For 15 point defects in crystals that contain hafnium, the table reports the distance to the site's neighbours and density of states near the Fermi level, computed at the PBE level in the unnamed code.

| crystal | crystal structure | defect | mean distance to neighbours (Å) | DOS within 0.4 eV of the Fermi level (states/eV per atom) |
|---|---|---|---|---|
| HfSi | Pnma | Nb-doped, cell of 32 atoms | 2.7271 | 0.30 |
| ZrHfN | Pmn2_1 | 12.5% C | 2.2807 | 0.48 |
| HfWN2 | P-6m2 | O-doped, cell of 36 atoms | 2.2827 | 0.24 |
| Hf2Te3S3 | – | I-doped, sheet, cell of 32 atoms | 3.1028 | 0.20 |
| HfTi2N3 | P2/m | S-doped, cell of 24 atoms | 2.3846 | 0.42 |
| HfNb3C2N2 | P-6m2 | S-doped, cell of 32 atoms | 2.4214 | 0.39 |
| HfB2 | P6/mmm | Y-doped, cell of 54 atoms | 2.5559 | 0.07 |
| Hf8C5 | R-3m | Ti-doped, cell of 26 atoms | 2.1709 | 0.41 |
| HfTiSbP | P6_3mc | C-doped, cell of 32 atoms | 2.2856 | 0.41 |
| HfTaSe4 | – | 12.5% Cl, sheet | 2.6413 | 0.39 |
| HfOs2 | P6_3/mmc | Ti-doped, cell of 36 atoms | 3.0671 | 0.91 |
| Hf2Nb3WN6 | P3m1 | Ta-doped, cell of 48 atoms | 2.2032 | 0.30 |
| HfN | rock salt | 6.25% S | 2.4693 | 0.31 |
| ZrHf | WC type | Y-doped, cell of 36 atoms | 3.2383 | 1.00 |
| HfNbCN | R3m | 25% Zr | 2.2923 | 0.33 |

- Values of the distance to the site's neighbours lie between 2.1709 Å, for Ti-doped Hf8C5, and 3.2383 Å, for Y-doped ZrHf.
- In this table, the density of states near the Fermi level and the distance to the site's neighbours show no clear relation.
- The mean distance to the site's neighbours is 2.3335 Å for the 7 crystals that contain nitrogen and 2.7236 Å for the rest of the table.